### Computed Debye temperature and formation energy for crystals that contain carbon

The table below lists the Debye temperature and formation energy of 10 crystals that contain carbon, all calculated with PET-OMAD-S in UPET.

```
crystal     structure  elastic Debye temperature (K)  formation energy (eV/atom)
Ti2VCN2         P-3m1                            857                       −1.39
Hf3WCN3          P4mm                            459                       −1.27
Nb5CN4           R-3m                            620                       −1.09
Hf3TiC4          Pmmm                            552                       −0.95
HfTa2NbC4        P2/m                            525                       −0.79
Ta5NbC3          P31m                            381                       −0.64
HfTaWC3          P3m1                            504                       −0.56
HfWC2          P4/mmm                            479                       −0.43
Si3Ge2PbC2       Cmm2                            371                        0.42
SiSnPbC            Pm                            255                        0.87
```

Of the crystals listed, Ti2VCN2 has the highest Debye temperature, 857 K, and SiSnPbC the lowest, 255 K. On the whole, the formation energy is lower where the Debye temperature is higher. The trend does not hold for HfTa2NbC4 and Hf3WCN3. With 525 K, HfTa2NbC4 has the higher Debye temperature (against 459 K for Hf3WCN3), but its formation energy is higher: −0.79 eV/atom against −1.27 eV/atom.